In the table that follows, 7 crystals of space group P-6m2 that contain arsenic are listed together with their formation energy and lattice parameter a, as calculated with r2SCAN+rVV10 in VASP 6.6.1. The mean atomic mass given in the table is not a result of the calculations but follows directly from the formula.

```
crystal    mean atomic mass (u)  formation energy (eV/atom)   a (Å)
Al2B2AsN3                  24.1                      1.2472  3.2683
B2AsN                      27.6                      0.6188  3.0393
GaBAs2                     57.6                      0.5661  3.7582
B3AsN2                     22.6                      0.3737  2.8865
GaBAsN                     42.4                      0.0511  3.2765
CaZnGeAs2                  65.6                     -0.4799  4.0312
ScPbAsBr2                  97.4                     -0.8178  4.3544
```

The values of the formation energy extend from -0.8178 eV/atom, obtained for ScPbAsBr2, up to 1.2472 eV/atom, obtained for Al2B2AsN3. As a rule, though not without exceptions, the crystals with the higher mean atomic masses are those with the lower formation energies. An exception is provided by B2AsN and B3AsN2. The mean atomic mass is higher for B2AsN, at 27.6 u compared with 22.6 u, yet the formation energy of B2AsN is higher, at 0.6188 eV/atom compared with 0.3737 eV/atom.